# Results for magnesium-doped crystals, change in volume per atom and distance to the site's neighbours

For 10 magnesium-doped crystals, the change in volume per atom and distance to the site's neighbours were computed with PET-OMat-S in UPET. The table shows them.

```
crystal     crystal structure                      defect  change in volume (%)  mean distance to neighbours (Å)
GaCuTe2                   R3m  Mg-doped, cell of 28 atoms                   2.8                            2.793
Si11Ge                   Pmm2  Mg-doped, cell of 24 atoms                   2.1                            2.776
HfTiSi3Ge                  Cm  Mg-doped, cell of 24 atoms                   1.9                            2.772
AlN                  wurtzite  Mg-doped, cell of 36 atoms                   1.9                            2.050
ZrHfTi2Si8                 Cm  Mg-doped, cell of 24 atoms                   1.7                            2.746
Si                       Cmcm  Mg-doped, cell of 60 atoms                   1.3                            2.549
AlInSbP                  Pmm2  Mg-doped, cell of 32 atoms                   0.8                            2.674
Ga2InN3                P6_3mc  Mg-doped, cell of 36 atoms                   0.7                            2.112
Zn3AlGaO6                 R3m  Mg-doped, cell of 44 atoms                   0.6                            1.991
SiGe2C                   P3m1  Mg-doped, cell of 36 atoms                  -0.3                            2.048
```

Crystals with a larger distance to the site's neighbours mostly have a larger change in volume per atom as well, though not without exceptions. Not every pair follows the tendency. Mg-doped AlInSbP has a larger distance to the site's neighbours than Mg-doped AlN (2.674 Å against 2.050 Å), yet its change in volume per atom of 0.8 % is smaller than the 1.9 % of Mg-doped AlN.